Calculated density and lattice parameter a for crystals of space group P4/mmm that contain sulfur

This entry gives density and lattice parameter a for 10 crystals of space group P4/mmm that contain sulfur. The values come from LDA calculations in GPAW 26.7.0. The mean atomic mass is given for reference. It follows directly from the formula.

```
crystal,density (g/cm³),mean atomic mass (u),a (Å)
K2TaNbS6,4.2,54,4.77
BaTiSO2,5.4,50,4.05
HgSnS2,7.5,96,3.91
SeS,4.9,56,3.71
GeSnS2,5.1,64,3.89
CaNbSO2,4.4,39,3.92
Pb4Se3S,8.5,137,4.22
SrNbSO2,5.2,49,4.00
GeSn2PbSe2S2,6.5,92,4.07
Sn2SeS,6.0,87,4.09
```

No clear trend connects density with lattice parameter a for these crystals. The largest lattice parameter a is that of K2TaNbS6, at 4.77 Å. The smallest lattice parameter a is that of SeS, at 3.71 Å.